Calculated band gaps of crystals that contain oxygen

Listed below are 11 crystals that contain oxygen together with their band gaps, as calculated in VASP at the r2SCAN level. Structural relaxation was carried out earlier with PBEsol and not repeated for these calculations. The column of mean atomic masses needs no calculation, since it comes straight from the formula.

| crystal | structure | mean atomic mass (u) | band gap (eV) |
|---|---|---|---|
| ZrHfSi2O8 | I-4 | 38 | 4.921 |
| SiGeO4 | P2_1 | 27 | 4.873 |
| SrZrAl2O6 | R32 | 33 | 4.053 |
| HfZn4SiO8 | I-4 | 43 | 3.023 |
| LiTa2AgO6 | R32 | 57 | 2.263 |
| Li2TaNbO6 | P4/mmm | 38 | 1.979 |
| WO3 | P4/nmm | 58 | 0.798 |
| BaSrCu2O4 | P-1 | 52 | 0.000 |
| BaSnSO2 | P4/mmm | 64 | 0.000 |
| V2SnPbO6 | Fm-3m | 52 | 0.000 |
| Pr2SO2 | P-3m1 | 69 | 0.000 |

Averaged over the 3 crystals that contain silicon, the band gap is 4.272 eV. For the remaining crystals it is 1.137 eV. As a general trend, a crystal with a larger band gap tends to have a lower mean atomic mass. One case running against this is WO3, whose band gap (0.798 eV) exceeds that of BaSrCu2O4 (0.000 eV) while its mean atomic mass (58 u) is higher than that of BaSrCu2O4 (52 u).